**Crystals that contain boron: density of states near the Fermi level, Poisson's ratio, Debye temperature and bulk modulus**

This table gathers the density of states near the Fermi level, Poisson's ratio, Debye temperature and bulk modulus of 7 crystals that contain boron, all computed at the PBE level with VASP.

| crystal | DOS within 0.2 eV of the Fermi level (states/eV per atom) | Poisson's ratio | elastic Debye temperature (K) | bulk modulus (GPa) |
|---|---|---|---|---|
| AlB2AsP2 (P3m1) | 0.2 | 0.1950 | 668 | 110.76 |
| MnIrB4 (Pmm2) | 0.3 | 0.2754 | 651 | 285.91 |
| TaNbB2 (P4/mmm) | 0.2 | 0.2298 | 574 | 245.09 |
| ZrB (rock salt) | 0.6 | 0.2788 | 515 | 160.60 |
| NiB (CsCl type) | 0.5 | 0.3928 | 501 | 277.10 |
| AlBSbAs (R3m) | 0.2 | 0.2189 | 404 | 76.57 |
| La3InB (Pm-3m) | 1.0 | 0.2806 | 210 | 45.03 |

As a rule, though not without exceptions, the density of states near the Fermi level rises with the Poisson's ratio. The trend fails for NiB against ZrB: NiB leads in Poisson's ratio (0.3928 against 0.2788), but its density of states near the Fermi level is lower (0.5 states/eV per atom against 0.6 states/eV per atom). ZrB and La3InB have nearly the same Poisson's ratio, 0.2788 and 0.2806, but clearly different densities of states near the Fermi level: 0.6 states/eV per atom and 1.0 states/eV per atom.